This table holds distance to the site's neighbours, substitution energy and change in volume per atom of 11 oxygen-doped crystals. None of it is measured. I calculated everything with MACE-MPA-0 in MACE.

\begin{tabular}{lrrrrr}
\hline
crystal & crystal structure & defect & mean distance to neighbours (Å) & substitution energy (eV) & change in volume (\%) \\
\hline
YSc3InN5 & R3m & O-doped, cell of 30 atoms & 2.353 & -3.04 & -0.3 \\
HfTiC2 & R-3m & O-doped, cell of 28 atoms & 2.322 & -4.09 & -0.1 \\
ScN & rock salt & O-doped, cell of 32 atoms & 2.296 & -3.41 & -0.6 \\
Hf5N4 & R-3m & O-doped, cell of 36 atoms & 2.346 & -1.19 & 0.2 \\
Zr5HfCN5 & P3m1 & O-doped, cell of 36 atoms & 2.394 & -1.62 & 0.3 \\
YScAlInN4 & Cm & O-doped, cell of 32 atoms & 2.411 & -3.24 & 1.6 \\
In6SbAs2P3 & P31m & O-doped, cell of 36 atoms & 2.413 & -1.09 & -1.5 \\
ZrTi4N5 & R-3m & O-doped, cell of 40 atoms & 2.221 & -1.66 & 0.4 \\
AlIn3N4 & Cm & O-doped, cell of 32 atoms & 2.211 & -2.73 & 0.1 \\
HfTa2C3 & Immm & O-doped, cell of 30 atoms & 2.332 & -2.47 & 0.2 \\
Ta4CN & P-3m1 & O-doped, cell of 24 atoms & 2.241 & -1.36 & 0.2 \\
\hline
\end{tabular}

In this table the distance to the site's neighbours does not follow the substitution energy in any clear way. The distance to the site's neighbours is largest for O-doped In6SbAs2P3, with 2.413 Å, and smallest for O-doped AlIn3N4, with 2.211 Å.

Defect energies are for neutral defects, with atoms exchanged with the pure elements.